The table below lists density and minimum direct gap for 14 crystals of space group P4/mmm. All values were calculated with rev-vdW-DF2 in CP2K 2026.2.

```
crystal     density (g/cm³)  minimum direct gap (eV)
Ba2ZrTiO6               6.0                     2.00
K2TaNbO6                5.8                     1.88
BaYSe2F                 4.9                     1.69
Rb2LuTlCl6              3.6                     1.55
HfPbSO2                 8.6                     1.54
Cs2CaSnBr6              3.9                     1.28
K2PdCl4                 2.7                     1.28
K2PdF4                  3.3                     1.23
Hf2SeSF4                5.4                     1.11
K2PdBr4                 3.6                     0.94
Hf2SeSCl4               4.1                     0.80
ScAlN2                  4.1                     0.70
CsSnI2Br                4.2                     0.49
Pb2TeSe                 7.7                     0.16
```

The density does not follow the minimum direct gap in any clear way in this set. The 3 crystals that contain oxygen have a mean minimum direct gap of 1.81 eV. The others average 1.02 eV. These calculations do not show whether all of these crystals can be made. Some exist only on paper.